### Crystals that contain scandium: volume per atom, minimum direct gap and formation energy

For this exercise I calculated the volume per atom, minimum direct gap and formation energy of 13 crystals that contain scandium with rev-vdW-DF2, running VASP, and collected the results in the table below.

```
crystal      structure  volume per atom (Å³)  minimum direct gap (eV)  formation energy (eV/atom)
LaScO3            Pnma                13.331                     3.92                      -3.790
ScHO2           P2_1/m                 9.017                     4.18                      -2.740
ScHO2             R-3m                10.095                     4.37                      -2.718
ScTaPb2O6         Pmm2                13.782                     2.75                      -2.556
NaScH2F2           R3m                11.794                     3.29                      -1.975
Sc4Te3S3            Cm                25.135                     0.28                      -1.556
Sc4Te5Se            Cm                28.178                     0.39                      -1.162
Sc2Ge2Se2S3       P3m1                21.726                     0.89                      -1.157
ScB2N3            R-3c                10.002                     1.16                      -1.151
Sc4PbTe7         P-3m1                30.441                     0.85                      -1.043
ScB2N3        P6_3/mcm                13.244                     1.12                      -1.041
ScGe2BiS5         P3m1                21.880                     0.93                      -0.833
Sc2GeSb2Te7      P-3m1                30.533                     0.49                      -0.562
```

Crystals with a larger minimum direct gap mostly have a smaller volume per atom. Not every pair fits. The volume per atom of LaScO3 is larger than that of ScB2N3 (R-3c) (13.331 Å³ against 10.002 Å³), although the minimum direct gap of LaScO3 is larger (3.92 eV against 1.16 eV).

I split the table into the 4 crystals that contain tellurium and the remaining ones. Their mean volumes per atom are 28.572 Å³ and 13.875 Å³. Of all entries, Sc2GeSb2Te7 has the largest volume per atom, at 30.533 Å³, and ScHO2 (P2_1/m) the smallest, at 9.017 Å³.